## Table of volume per atom and formation energy for crystals of space group P6_3mc

Here we list 8 crystals of space group P6_3mc together with their volume per atom and formation energy. The values are results of PBE calculations that we run in VASP 6.6.1. Unlike the other values, the mean atomic mass follows directly from the formula.

\begin{tabular}{lrrr}
\hline
crystal & volume per atom (Å³) & mean atomic mass (u) & formation energy (eV/atom) \\
\hline
AlGa2Sb3 & 30.08 & 89 & -0.15 \\
Tb8MnTl3 & 28.02 & 162 & -0.20 \\
Pr5Nd3Al3Co & 28.77 & 106 & -0.20 \\
Pr8Ga3Co & 28.54 & 116 & -0.32 \\
LiY4Cr3Sn4 & 23.35 & 83 & -0.35 \\
AlGa2As3 & 23.69 & 65 & -0.38 \\
AlGa2P3 & 20.87 & 43 & -0.48 \\
AlGa2N3 & 11.39 & 35 & -0.77 \\
\hline
\end{tabular}

At the top of the range for formation energy stands AlGa2Sb3 with -0.15 eV/atom. At the bottom stands AlGa2N3 with -0.77 eV/atom. In most cases, a larger volume per atom goes together with a higher formation energy. Compare Pr8Ga3Co with Tb8MnTl3: Pr8Ga3Co has the larger volume per atom, 28.54 Å³ against 28.02 Å³, while its formation energy of -0.32 eV/atom is lower than the -0.20 eV/atom of Tb8MnTl3. Averaging the formation energy gives -0.42 eV/atom over the 5 crystals that contain gallium and -0.25 eV/atom over the others.